# The effective electron mass and band gap of crystals of space group Cm

Calculations with TPSS in VASP 6.6.1 give the effective electron mass and band gap of the 13 crystals of space group Cm listed below. The geometries are those obtained by relaxing each crystal with r2SCAN. Unlike the other columns, the mean atomic mass comes from the chemical formula, not from the calculations.

```
crystal       electron mass (mₑ)  mean atomic mass (u)  band gap (eV)
Zr3Hf3N4O6                 1.057                  60.1            2.8
AlGa4InAs5P                0.051                  68.9            0.7
Al5Ga3As8                  0.100                  59.0            1.2
Al5Ga3Sb8                  0.062                  82.4            0.6
MgZnCd2Se4                 0.118                  78.8            1.3
Y2ScAl8InN12               0.348                  30.1            2.8
MgZnCd2S4                  0.185                  55.3            1.8
Ga5InAs5P                  0.037                  72.4            0.6
YAl4InN6                   0.279                  33.0            2.3
Al3InO6                    0.337                  29.2            3.4
MgZnO2                     0.264                  30.4            1.9
MgZnCd2Te4                 0.111                 103.1            1.3
Ba2SrTi3O9                 0.813                  43.3            2.2
```

The effective electron mass and the band gap tend to rise together: a larger effective electron mass usually comes with a larger band gap. The tendency does not hold for Ba2SrTi3O9 and Al3InO6. The effective electron mass of Ba2SrTi3O9 is larger (0.813 mₑ against 0.337 mₑ), but its band gap is smaller (2.2 eV against 3.4 eV). The largest effective electron mass belongs to Zr3Hf3N4O6 (1.057 mₑ), the smallest effective electron mass to Ga5InAs5P (0.037 mₑ).